## Films with (001) faces, calculated mean nearest-neighbour distance and net spin moment per atom

Calculated mean nearest-neighbour distance and net spin moment per atom for 15 films with (001) faces. Method PBEsol, program VASP 6.6.1.

```
crystal        crystal structure                     film  mean nearest-neighbour distance (Å)  net moment per atom (μB)
VO2(001)                  rutile                    4.2 Å                               1.8005                     0.111
FeB(001)                    Pnma                    7.9 Å                               1.9052                     0.797
Mn3Ni2S5(001)                  –  12 Å, Ni at the surface                               2.2745                     1.114
GdN(001)               rock salt                   14.8 Å                               2.3786                     3.499
Fe3CoNi(001)                   –  13 Å, Co at the surface                               2.4044                     2.004
Co(001)                      fcc                   10.4 Å                               2.4139                     1.682
Ni(001)                      fcc                   12.1 Å                               2.4238                     0.646
MnS(001)               rock salt                   14.9 Å                               2.4454                     2.111
Ni2Pt(001)                  P2/m                    6.3 Å                               2.4951                     0.583
NiPd(001)                   C2/m                   13.0 Å                               2.5026                     0.533
TiAlCo(001)                    –   8 Å, Ti at the surface                               2.5064                     0.620
ScMn2Se3(001)                  –   8 Å, Mn at the surface                               2.6098                     1.511
HfMnAu(001)                    –  12 Å, Mn at the surface                               2.7706                     1.492
EuPb2S3(001)                   –   9 Å, Pb at the surface                               2.8503                     1.161
Ce2PTe(001)                    –   12 Å, P at the surface                               2.9305                     0.503
```

Of all entries, GdN(001) has the largest net spin moment per atom and VO2(001) the smallest (3.499 μB and 0.111 μB). Net spin moment per atom and mean nearest-neighbour distance show no consistent trend here.